# The ionisation energy, minimum direct gap and electron affinity of films that contain mercury

Calculations with PBEsol in VASP provided the ionisation energy, minimum direct gap and electron affinity of 11 films that contain mercury, which are listed in the table below.

| crystal | crystal structure | film | ionisation energy (eV) | minimum direct gap (eV) | electron affinity (eV) |
|---|---|---|---|---|---|
| MgCd2HgSe4(010) | Cm | 10.7 Å | 5.719 | 1.25 | 4.47 |
| CdHg4S5(100) | Imm2 | 8.3 Å | 5.627 | 0.87 | 4.76 |
| Mg4HgTe5(100) | I-4 | 15.3 Å | 5.572 | 0.75 | 4.82 |
| ZnCdHg4Se6(010) | Cm | 6.4 Å | 5.457 | 0.99 | 4.46 |
| MgZnHgTe3(100) | Imm2 | 4.5 Å | 5.295 | 1.72 | 3.58 |
| ZnCdHgTe3(11-20) | P3m1 | 4.5 Å | 5.255 | 1.80 | 3.45 |
| ZnHg3Te2Se2(010) | Cm | 4.4 Å | 5.250 | 1.41 | 3.84 |
| Cd3HgTe3Se(11-20) | R3m | 11.3 Å | 5.223 | 0.98 | 4.25 |
| Ga2HgSe2(010) | – | 9 Å, Se at the surface | 5.003 | 0.83 | 4.18 |
| CdHg4Te5(100) | I-4m2 | 9.2 Å | 4.962 | 0.69 | 4.27 |
| ZnHg2Te2S(010) | Imm2 | 4.4 Å | 4.759 | 1.01 | 3.75 |

The table shows a tendency for the electron affinity to be smaller in crystals whose minimum direct gap is larger. The comparison of MgCd2HgSe4(010) with Ga2HgSe2(010) departs from the trend: the minimum direct gap is 1.25 eV for MgCd2HgSe4(010) and 0.83 eV for Ga2HgSe2(010), but the electron affinity is 4.47 eV and 4.18 eV, so MgCd2HgSe4(010) has the larger value. Averaged over the 5 crystals that contain zinc, the minimum direct gap is 1.39 eV. For the remaining crystals the mean is 0.90 eV.